Maximum atomic spin moment and gap between filled and empty levels of point defects in crystals that contain chlorine, calculated values

Using GPAW with PBE0@PBE, the maximum atomic spin moment and gap between filled and empty levels were calculated for 13 point defects in crystals that contain chlorine, and the results are collected below. Prior to these calculations, all structures were relaxed using PBEsol.

| crystal | crystal structure | defect | max. spin moment of an atom (μB) | gap between filled and empty levels (eV) |
|---|---|---|---|---|
| Mg3H2Cl4 | I4/mmm | Mg vacancy (6-fold site), cell of 35 atoms | 0.244 | 3.86 |
| Sr2CN2Cl2 | C2/m | 12.5% S | 0.130 | 2.80 |
| NaCl | Immm | S-doped, +0.75% biaxial strain in the (110) plane, cell of 32 atoms | 0.428 | 2.59 |
| RbCl | Cmmm | Se-doped, −1.2% biaxial strain in the (110) plane, cell of 32 atoms | 0.343 | 2.40 |
| LiCl | Immm | S-doped, +1.6% biaxial strain in the (110) plane, cell of 32 atoms | 0.406 | 2.39 |
| Li6ZnCl8 | Fm-3m | Cl interstitial, cell of 31 atoms | 0.259 | 2.36 |
| Ba2BrClF2 | P4mm | Se-doped, cell of 24 atoms | 0.343 | 2.27 |
| ZnCl2 | I-42d | Au-doped, cell of 30 atoms | 0.417 | 2.24 |
| Sr2H2BrCl | P4mm | H vacancy, cell of 23 atoms | 0.041 | 2.22 |
| NaClO4 | Cmcm | Cl vacancy, cell of 35 atoms | 0.503 | 2.12 |
| AlGaCl6 | – | Pb-doped, sheet, cell of 32 atoms | 0.198 | 1.47 |
| Mg2NCl | R-3m | Mg vacancy, cell of 27 atoms | 0.155 | 1.30 |
| Mg4AsCl5 | P-62m | S-doped, cell of 30 atoms | 0.190 | 1.04 |

No clear relation between gap between filled and empty levels and maximum atomic spin moment is evident in this table.